**Crystals that contain tin: mean nearest-neighbour distance and density**

Calculations with VASP 6.6.1 at the PBEsol level have now been completed for 16 crystals that contain tin, and the table gives their mean nearest-neighbour distance and density. The column of mean atomic masses follows from each formula and needs no calculation.

| crystal | structure | mean nearest-neighbour distance (Å) | mean atomic mass (u) | density (g/cm³) |
|---|---|---|---|---|
| Si6SnC5 | Pmm2 | 1.96 | 28.9 | 4.0 |
| Si3GeSnC3 | R3m | 1.98 | 39.0 | 4.7 |
| CdSnO3 | C2/m | 2.05 | 55.8 | 6.6 |
| TaAlSn2O6 | P4/mmm | 2.06 | 54.1 | 7.5 |
| SrCaTiSnO6 | P4mm | 2.08 | 39.0 | 5.2 |
| ZrCd2SnO6 | P4/mmm | 2.18 | 53.1 | 6.6 |
| BaSnCO | P3m1 | 2.23 | 71.0 | 5.8 |
| SnO | zinc blende | 2.33 | 67.4 | 5.8 |
| Si4Ge5Sn | Cm | 2.41 | 59.4 | 4.4 |
| Zn2GeSnAs4 | I-42m | 2.46 | 77.7 | 5.4 |
| V3Sn | P6_3/mmc | 2.58 | 67.9 | 7.5 |
| Au3SiSn3 | Cm | 2.66 | 139.3 | 10.4 |
| NiRuSn8 | I-4c2 | 2.71 | 110.9 | 8.2 |
| CuAg2Sn | Pmn2_1 | 2.81 | 99.5 | 9.8 |
| GeSn4Te3S2 | I4mm | 2.85 | 99.4 | 6.0 |
| CsSnBrCl2 | P4/mmm | 3.01 | 80.5 | 3.8 |

Looking across the table, mean nearest-neighbour distance and mean atomic mass tend to rise together, although the trend is not strict. Against this trend, CsSnBrCl2 has a larger mean nearest-neighbour distance than Au3SiSn3 (3.01 Å and 2.66 Å), but its mean atomic mass of 80.5 u is lower than the 139.3 u of Au3SiSn3. The largest mean nearest-neighbour distance in the table belongs to CsSnBrCl2, at 3.01 Å, and the smallest to Si6SnC5, at 1.96 Å.